Calculated effective electron mass, lattice parameter c and band gap of crystals of space group R32 that contain oxygen

Here we compare 11 crystals of space group R32 that contain oxygen in terms of their effective electron mass, lattice parameter c and band gap. The values were computed with LAK, using VASP.

```
crystal    electron mass (mₑ)   c (Å)  band gap (eV)
LaLuAl2O6                 1.4  12.960          5.562
LaYAl2O6                  1.2  13.002          5.157
ZrAl2PbO6                 1.4  13.057          2.595
SrTiAl2O6                 1.3  13.035          2.041
SrSc2TiO6                 1.2  14.281          2.330
LuYAl2O6                  1.2  12.667          5.993
SrTiGa2O6                 1.1  13.463          2.121
SrTiBi2O6                 1.0  15.728          0.995
BaZrAl2O6                 1.4  13.268          3.534
SrZrAl2O6                 1.5  12.889          3.967
LaScAl2O6                 2.1  12.970          4.262
```

Crystals with a larger lattice parameter c mostly show a smaller band gap, even if a few do not follow this pattern. One exception is LaYAl2O6: its lattice parameter c of 13.002 Å is larger than that of SrZrAl2O6 (12.889 Å), but its band gap, 5.157 eV, is larger than the 3.967 eV of SrZrAl2O6.